# Calculated values of maximum gap near the Fermi level and maximum atomic spin moment across point defects in crystals that contain gallium

The table that follows reports the maximum gap near the Fermi level and maximum atomic spin moment of 16 point defects in crystals that contain gallium, each calculated with HSEsol in the unnamed plane-wave code. Before these calculations, the structures had been relaxed with PBE.

| crystal | crystal structure | defect | max. gap near the Fermi level (eV) | max. spin moment of an atom (μB) |
|---|---|---|---|---|
| Al3Ga2InN6 | P1 | Fe-doped, cell of 36 atoms | 3.1 | 3.764 |
| Ga4As3P | R3m | Fe-doped, −0.5% biaxial strain in the (0001) plane, cell of 32 atoms | 0.5 | 3.680 |
| Be2Al3GaO8 | Pm | Cd-doped, cell of 42 atoms | 3.5 | 0.650 |
| AlGaGeO5 | Pc | Al vacancy (5-fold site), cell of 31 atoms | 2.3 | 0.631 |
| GaIn3N4 | P-43m | Ga vacancy, cell of 31 atoms | 0.4 | 0.574 |
| AlGa5N6 | Cm | Ga vacancy (site 4 of 5), cell of 23 atoms | 0.5 | 0.567 |
| Sc3AlGa2N6 | Cm | C-doped, cell of 36 atoms | 1.7 | 0.393 |
| YAlGaN3 | Cm | Zn-doped, cell of 36 atoms | 2.8 | 0.379 |
| AlGa4InN6 | Cm | C-doped, cell of 36 atoms | 1.6 | 0.315 |
| Sr2VGaO6 | Fm-3m | F-doped, cell of 40 atoms | 2.3 | 0.288 |
| Al2GaN3 | Cm | Hg-doped, cell of 36 atoms | 2.6 | 0.262 |
| Al2GaInO6 | Cm | 25% Cd | 3.3 | 0.246 |
| ScGaO3 | Cm | Cu interstitial, cell of 31 atoms | 1.4 | 0.241 |
| GaN | wurtzite | Ga-on-N antisite, +0.75% biaxial strain in the (0001) plane, cell of 36 atoms | 1.0 | 0.232 |
| Sc2GaInO6 | Cm | F-doped, cell of 30 atoms | 3.0 | 0.179 |
| ScGaN2 | P-4m2 | N vacancy, cell of 31 atoms | 1.0 | 0.060 |

Sorting the crystals by maximum gap near the Fermi level brings no visible order to their maximum atomic spin moment. For the 6 crystals that contain oxygen, the mean maximum gap near the Fermi level comes to 2.6 eV, against 1.5 eV for all others. Of all the entries, Cd-doped Be2Al3GaO8 reaches the largest maximum gap near the Fermi level, 3.5 eV, whereas the Ga vacancy in GaIn3N4 shows the smallest, 0.4 eV.